Results for point defects in crystals that contain silicon: change in volume per atom, maximum gap near the Fermi level and distance to the site's neighbours

We calculated the change in volume per atom, maximum gap near the Fermi level and distance to the site's neighbours of 9 point defects in crystals that contain silicon with r2SCAN, using VASP 6.6.1, and the results are given below.

```
crystal,crystal structure,defect,change in volume (%),max. gap near the Fermi level (eV),mean distance to neighbours (Å)
SiGe3O8,P2,"Sb-doped, cell of 24 atoms",5.7,2.254,2.06
Si5SnC6,P3m1,"B-doped, cell of 48 atoms",0.9,1.420,1.95
SiS2,I-42d,"Li-doped, cell of 24 atoms",0.5,1.386,2.53
SiC,P6_3mc,"P-doped, cell of 32 atoms",3.8,1.149,2.17
TiPtSi,half-Heusler,"Au-doped, cell of 24 atoms",0.7,1.094,2.59
SiGe3,Cm,"Ga-doped, cell of 24 atoms",0.2,0.443,2.41
Si7Ge,Amm2,"Bi-doped, cell of 32 atoms",1.8,0.348,2.63
Si5Ge6Sn,P3m1,"Al-doped, cell of 48 atoms",0.3,0.328,2.45
Si3Ge4Sn,Cm,8.33% B,-2.6,0.282,2.16
```

Where the maximum gap near the Fermi level was larger, the change in volume per atom was usually larger too. Li-doped SiS2 and Bi-doped Si7Ge went against this. Li-doped SiS2 had the larger maximum gap near the Fermi level, 1.386 eV against 0.348 eV, but its change in volume per atom, 0.5 %, was smaller than the 1.8 % of Bi-doped Si7Ge. B-doped Si5SnC6 and P-doped SiC likewise departed from the tendency. With 1.420 eV, B-doped Si5SnC6 had a larger maximum gap near the Fermi level than P-doped SiC, which had 1.149 eV, but the change in volume per atom of B-doped Si5SnC6 (0.9 %) was smaller than that of P-doped SiC (3.8 %). The smallest change in volume per atom in the table belonged to Si3Ge4Sn with 8.33% B (−2.6 %), the largest to Sb-doped SiGe3O8 (5.7 %).